The following table gives calculated minimum direct gaps for 8 crystals that contain arsenic. The calculations used PW91 and were carried out with FLEUR. The crystal structures were relaxed beforehand with PBEsol. Mean atomic masses are included for reference. They follow from the formula of each crystal. Whether all of these crystals can be made is beyond what such calculations show, and some of them exist only on paper.

| crystal | structure | minimum direct gap (eV) | mean atomic mass (u) |
|---|---|---|---|
| Al2GaAs3 | P3m1 | 1.09 | 58.1 |
| Al2BAs3 | P3m1 | 0.39 | 48.3 |
| PtAs2 | Pa-3 | 0.98 | 115.0 |
| AlGa3As2P2 | Cm | 1.25 | 56.0 |
| AlBAs2 | P-4m2 | 0.71 | 46.9 |
| Al4SbAs2P | Pmm2 | 0.96 | 51.3 |
| AlInAsP | Pmm2 | 1.07 | 61.9 |
| Mg3AsP | Pmm2 | 1.25 | 35.8 |

Averaged over the 4 crystals that contain phosphorus, the minimum direct gap is 1.13 eV, while the remaining crystals average 0.79 eV. The values of the minimum direct gap and of the mean atomic mass appear unrelated across these crystals.